**Calculated mean nearest-neighbour distance and surface energy for films with (110) faces**

What you see in the table are the mean nearest-neighbour distance and surface energy of 7 films with (110) faces, calculated with PBEsol using VASP.

\begin{tabular}{lrrrr}
\hline
crystal & crystal structure & film & mean nearest-neighbour distance (Å) & surface energy (J/m²) \\
\hline
HfC(110) & rock salt & 8.1 Å & 2.23 & 3.913 \\
Al2Ru(110) & I4/mmm & 8.8 Å & 2.54 & 1.971 \\
GaAlAs2(110) & Pmn2\_1 & 10.8 Å & 2.48 & 1.061 \\
Al7Cu(110) & Pmmm & 9.1 Å & 2.71 & 0.973 \\
GaInPt(110) & half-Heusler & 4.4 Å & 2.54 & 0.969 \\
AlGaAu(110) & P4mm & 6.5 Å & 2.60 & 0.864 \\
LiPb(110) & CsCl type & 9.9 Å & 3.04 & 0.548 \\
\hline
\end{tabular}

Of all the crystals here, HfC(110) has the highest surface energy, at 3.913 J/m², and LiPb(110) has the lowest, at 0.548 J/m². In general, a larger mean nearest-neighbour distance comes with a lower surface energy in this table, with some exceptions. One pair that breaks the pattern is Al2Ru(110) and GaAlAs2(110). The mean nearest-neighbour distance of Al2Ru(110) is 2.54 Å and that of GaAlAs2(110) is 2.48 Å, yet the surface energy of Al2Ru(110), 1.971 J/m², is higher than the 1.061 J/m² of GaAlAs2(110).